# Crystals that contain selenium: calculated density, formation energy and mean nearest-neighbour distance

The values in this table were calculated, not taken from elsewhere: density, formation energy and mean nearest-neighbour distance for 6 crystals that contain selenium, from rev-vdW-DF2 runs in Quantum ESPRESSO. The mean atomic mass was not a result of the calculations but followed from the formula.

| crystal | structure | density (g/cm³) | mean atomic mass (u) | formation energy (eV/atom) | mean nearest-neighbour distance (Å) |
|---|---|---|---|---|---|
| PtSnSe3S | C2/m | 7.04 | 97 | −0.39 | 2.52 |
| Cd2Bi2Se5 | P-3m1 | 7.26 | 115 | −0.44 | 2.86 |
| TiTa2Sn2Se10 | P3m1 | 6.73 | 96 | −0.64 | 2.64 |
| TaW3Te2Se6 | P-6m2 | 9.14 | 122 | −0.47 | 2.60 |
| Mo2Se3S | Pmn2_1 | 6.41 | 77 | −0.77 | 2.47 |
| Al4Se3S | P3m1 | 3.21 | 47 | −0.80 | 2.43 |

In terms of formation energy, PtSnSe3S was at the top with −0.39 eV/atom and Al4Se3S at the bottom with −0.80 eV/atom. Crystals with a higher formation energy mostly had a higher density as well. One exception was PtSnSe3S: its formation energy was higher than that of TaW3Te2Se6 (−0.39 eV/atom against −0.47 eV/atom), yet its density was lower (7.04 g/cm³ against 9.14 g/cm³).

Some of these crystals exist only on paper, and calculations like these did not tell whether all of them can be made.